This report covers 6 crystals of four elements. Their minimum direct gaps were obtained from PW91 calculations carried out in GPAW and are given in the following table. Structural relaxation had been carried out in advance with PBE+D3(BJ), and the resulting geometries were used as given. The mean atomic mass is included for reference. It is obtained from the formula and does not depend on the calculations.

```
crystal,structure,mean atomic mass (u),minimum direct gap (eV)
W3MoSe4S4,Cm,91.0,1.33
W2Mo2Se3S5,P3m1,79.7,1.08
W3MoTe2Se6,Pm,114.7,0.93
GaInSeS,P3m1,73.9,0.64
ZrHf3Se7S,Cm,101.0,0.22
W2Mo2Se5S3,P3m1,87.6,0.63
```

The largest minimum direct gap in the table belongs to W3MoSe4S4 (1.33 eV), the smallest to ZrHf3Se7S (0.22 eV). For these crystals, minimum direct gap and mean atomic mass appear to vary independently of each other.